Each row of the table is one of 13 crystals that contain titanium. The Young's modulus, linear thermal expansion coefficient at 300 K and formation energy are given for each. The calculations used PBEsol and were run in Quantum ESPRESSO.

```
crystal   structure  Young's modulus (GPa)  linear thermal expansion at 300 K (×10⁻⁶/K)  formation energy (eV/atom)
TiGaCu2     Heusler                  136.0                                         13.2                       -0.28
TiAl2          Cmcm                  163.4                                         10.8                       -0.36
TiPd3    Cu3Au type                  264.8                                         10.1                       -0.68
Ti3InN4       Pm-3m                  383.3                                          9.0                       -1.18
TiS         WC type                  272.5                                          7.8                       -1.66
TiSi           Pnma                  259.5                                          7.7                       -0.86
TiO2         P2_1/c                  262.6                                          7.4                       -3.13
Hf2TiN3      I4/mmm                  428.7                                          6.0                       -1.94
HfTiH4       P4/mmm                   98.6                                          5.5                       -0.60
TiC       rock salt                  459.4                                          5.5                       -0.93
Ti2MoB6        R-3m                  582.4                                          5.2                       -0.91
HfTi2B6        R-3m                  585.5                                          4.7                       -1.09
Hf2TiB6        R-3m                  576.5                                          4.7                       -1.07
```

The Young's modulus and the linear thermal expansion coefficient at 300 K tend to move in opposite directions in this table. A crystal with a higher Young's modulus will most often have a smaller linear thermal expansion coefficient at 300 K. A few may break the pattern. Here is a case that breaks the rule. Ti3InN4 has a Young's modulus of 383.3 GPa, HfTiH4 one of 98.6 GPa. So the Young's modulus is higher for Ti3InN4. Its linear thermal expansion coefficient at 300 K is 9.0 ×10⁻⁶/K, though, and that is larger than 5.5 ×10⁻⁶/K for HfTiH4. Now group the crystals. Take the 3 that contain boron. Their linear thermal expansion coefficient at 300 K averages 4.9 ×10⁻⁶/K. For the rest, the average is 8.3 ×10⁻⁶/K.